Using SIESTA, I obtained the effective hole mass, band gap and effective electron mass of 11 crystals that contain scandium at the LDA level. These calculated values are listed in the table. The structures used here had been relaxed with PBEsol in advance. The mean atomic mass is given for reference and comes from the chemical formula, not from any calculation.

| crystal | structure | hole mass (mₑ) | band gap (eV) | electron mass (mₑ) | mean atomic mass (u) |
|---|---|---|---|---|---|
| ScSbSe3 | Cc | 0.4 | 0.4 | 0.363 | 81 |
| YScN2 | P3m1 | 0.4 | 1.2 | 0.683 | 40 |
| ScAlN2 | Pna2_1 | 0.8 | 2.4 | 1.322 | 25 |
| MgSc2O4 | R3m | 1.0 | 2.8 | 0.807 | 25 |
| ScGaCu2O4 | P-31m | 2.2 | 1.7 | 0.598 | 38 |
| Sc2InN3 | P-3m1 | 0.4 | 0.9 | 0.500 | 41 |
| YScInN3 | Imm2 | 0.6 | 1.1 | 0.374 | 48 |
| Sc4InN5 | C2/m | 0.5 | 0.6 | 0.403 | 36 |
| Sc2ZnO4 | R3m | 1.0 | 2.7 | 0.794 | 31 |
| Sc3In5N8 | P222 | 1.6 | 1.3 | 0.257 | 51 |
| ScZnInO4 | R3m | 0.8 | 1.9 | 0.259 | 41 |

The mean atomic mass and the effective electron mass broadly run against each other in this table. A higher mean atomic mass usually comes with a smaller effective electron mass. This does not hold for YScN2 and Sc4InN5. Although YScN2 has the higher mean atomic mass (40 u against 36 u), its effective electron mass (0.683 mₑ) is larger than that of Sc4InN5 (0.403 mₑ). Of the crystals in the table, ScAlN2 has the largest effective electron mass, 1.322 mₑ, and Sc3In5N8 has the smallest, 0.257 mₑ. I find a mean effective electron mass of 0.359 mₑ for the 5 crystals that contain indium, and of 0.761 mₑ for the rest.